Calculated values: mean nearest-neighbour distance, density, bulk modulus and minimum optical phonon frequency of crystals of space group P3m1 that contain nitrogen

For 10 crystals of space group P3m1 that contain nitrogen I calculated mean nearest-neighbour distance, density, bulk modulus and minimum optical phonon frequency with PBE. The runs were done in Quantum ESPRESSO 7.5, and the results are in the table.

| crystal | mean nearest-neighbour distance (Å) | density (g/cm³) | bulk modulus (GPa) | min. optical phonon at Γ (cm⁻¹) |
|---|---|---|---|---|
| MgSiN2 | 1.794 | 3.0 | 148 | 209 |
| YScInN3 | 2.330 | 6.2 | 169 | 98 |
| YAlIn2N4 | 2.084 | 5.5 | 127 | 59 |
| MgGeN2 | 1.893 | 4.2 | 127 | 161 |
| ScAlInN3 | 2.189 | 5.8 | 197 | 125 |
| Al2BP2N | 1.958 | 2.7 | 113 | 98 |
| YAlInN3 | 2.257 | 6.2 | 176 | 101 |
| YScAlN3 | 2.229 | 4.9 | 190 | 140 |
| Al2InP2N | 2.267 | 3.6 | 86 | 63 |
| B2PN | 1.699 | 3.1 | 214 | 275 |

Mean nearest-neighbour distance tends to follow density: the entries with a higher density mostly show a larger mean nearest-neighbour distance. YAlIn2N4 goes against this: its density is higher than that of Al2InP2N (5.5 g/cm³ against 3.6 g/cm³), yet its mean nearest-neighbour distance is smaller (2.084 Å against 2.267 Å). For the 3 entries that contain phosphorus, the average density comes to 3.1 g/cm³, and for the remainder to 5.1 g/cm³. Whether every crystal listed can be made is not something these calculations tell you. Some are known only as calculated structures.